### Calculated band gaps of crystals with the cubic perovskite structure

The 10 crystals with the cubic perovskite structure below are listed with their band gaps, computed by optB86b-vdW in VASP. Before the calculations reported here, each structure was relaxed using PBEsol. Mean atomic mass: computed from the formula, independent of the calculations.

| crystal | band gap (eV) | mean atomic mass (u) |
|---|---|---|
| RbMnF3 | 2.802 | 39.48 |
| RbFeF3 | 0.000 | 39.66 |
| RbCuF3 | 0.000 | 41.20 |
| LaAlO3 | 3.580 | 42.78 |
| BaTiO3 | 1.752 | 46.64 |
| LaVO3 | 0.000 | 47.57 |
| LaFeO3 | 0.000 | 48.55 |
| RbCdF3 | 3.178 | 50.97 |
| BaZrO3 | 3.221 | 55.31 |
| BaRuO3 | 0.000 | 57.28 |

The mean atomic mass does not follow the band gap in any consistent way here.